### Computed Fermi velocity and density for a set of crystals that contain titanium

Calculated values (RPBE, VASP) of the Fermi velocity and density for 15 crystals that contain titanium follow. Mean atomic mass comes from the formula alone, not from the calculations.

| crystal | mean Fermi velocity (×10⁵ m/s) | density (g/cm³) | mean atomic mass (u) |
|---|---|---|---|
| TiTaN (P3m1) | 3.75 | 10.200 | 81 |
| TiNbN (P3m1) | 2.91 | 6.450 | 52 |
| TiH2 (I4/mmm) | 2.24 | 3.757 | 17 |
| TiGe2 (Immm) | 5.49 | 6.363 | 64 |
| Ti2PN (R-3m) | 2.78 | 4.624 | 35 |
| TiN (rock salt) | 6.84 | 5.255 | 31 |
| TiMoN (P3m1) | 4.66 | 6.982 | 53 |
| TiAlW (P-6m2) | 4.83 | 8.780 | 86 |
| TiSi2 (Immm) | 6.04 | 3.993 | 35 |
| TiMoN (R3m) | 3.60 | 6.988 | 53 |
| TiMoC (R3m) | 2.53 | 6.629 | 52 |
| Ti2MnRh (P4/mmm) | 3.06 | 7.368 | 63 |
| Ti2MnIr (P4/mmm) | 3.42 | 9.942 | 86 |
| TiCu (P4/nmm) | 3.54 | 6.208 | 56 |
| TiAl (P4/mmm) | 3.67 | 3.747 | 37 |

The highest Fermi velocity in the table belongs to TiN (6.84 ×10⁵ m/s), the lowest to TiH2 (2.24 ×10⁵ m/s). Sorting by mean atomic mass gives no recognisable order in Fermi velocity. Nearly equal mean atomic mass does not mean nearly equal Fermi velocity. For TiMoN (P3m1) and TiMoC the mean atomic mass is 53 u and 52 u, the Fermi velocity 4.66 ×10⁵ m/s and 2.53 ×10⁵ m/s.